**Elastic constant C11 and minimum optical phonon frequency of crystals that contain tantalum**

Below are elastic constant C11 and minimum optical phonon frequency for 7 crystals that contain tantalum. They come from calculations with MACE-MPA-0, carried out in MACE 0.3.16.

| crystal | structure | C11 (GPa) | min. optical phonon at Γ (cm⁻¹) |
|---|---|---|---|
| Ta3W3C4 | P3m1 | 499 | 21.3 |
| Ta3Pt5W2 | P4/mmm | 466 | 43.0 |
| TaNbN | P4/nmm | 402 | 67.3 |
| HfTaNb2C3 | R3m | 452 | 71.8 |
| ScTaBO | P-6m2 | 399 | 81.9 |
| Ta6As5P | P-62m | 329 | 88.0 |
| TaPtSi | half-Heusler | 295 | 151.5 |

There is a tendency for the elastic constant C11 to go down as the minimum optical phonon frequency goes up, with some exceptions. For HfTaNb2C3 and TaNbN the order is different: HfTaNb2C3 has the higher minimum optical phonon frequency (71.8 cm⁻¹ versus 67.3 cm⁻¹), while its elastic constant C11 (452 GPa) is higher than that of TaNbN (402 GPa). The highest minimum optical phonon frequency in the table belongs to TaPtSi (151.5 cm⁻¹), the lowest to Ta3W3C4 (21.3 cm⁻¹).